For a first look at crystals that contain bismuth, the table shows the volume per atom, density and effective electron mass of 10 of them, as calculated with PBE in VASP 6.6.1.

| crystal | structure | volume per atom (Å³) | density (g/cm³) | electron mass (mₑ) |
|---|---|---|---|---|
| Sc2BiSbTe4Se2 | Pm | 32.51 | 5.56 | 0.40 |
| TaCd2BiO6 | R-3 | 14.21 | 8.31 | 0.44 |
| LiBiTe2 | R3m | 38.92 | 5.03 | 0.45 |
| Cs2InBiBr5Cl | I4mm | 42.02 | 4.05 | 0.20 |
| BaMg2Bi2 | P-3m1 | 34.99 | 5.73 | 0.04 |
| VMn2BiO7 | Cm | 12.58 | 5.78 | 0.98 |
| Ge3SnBi4O14 | R-3m | 12.80 | 8.23 | 0.83 |
| BaNb2Bi2O11 | R-3m | 18.03 | 5.28 | 0.35 |
| Na2VBiO6 | R3 | 12.35 | 5.40 | 1.14 |
| Cs2PdBiAs | Amm2 | 39.71 | 5.49 | 0.31 |

Of all the crystals in the table, Cs2InBiBr5Cl has the largest volume per atom, 42.02 Å³, and Na2VBiO6 has the smallest, 12.35 Å³. There is a tendency here: a larger effective electron mass usually goes along with a smaller volume per atom. LiBiTe2 and BaNb2Bi2O11 go against this. With 0.45 mₑ, LiBiTe2 has the larger effective electron mass (for BaNb2Bi2O11 it is 0.35 mₑ), but the volume per atom of LiBiTe2, 38.92 Å³, is larger than that of BaNb2Bi2O11, 18.03 Å³.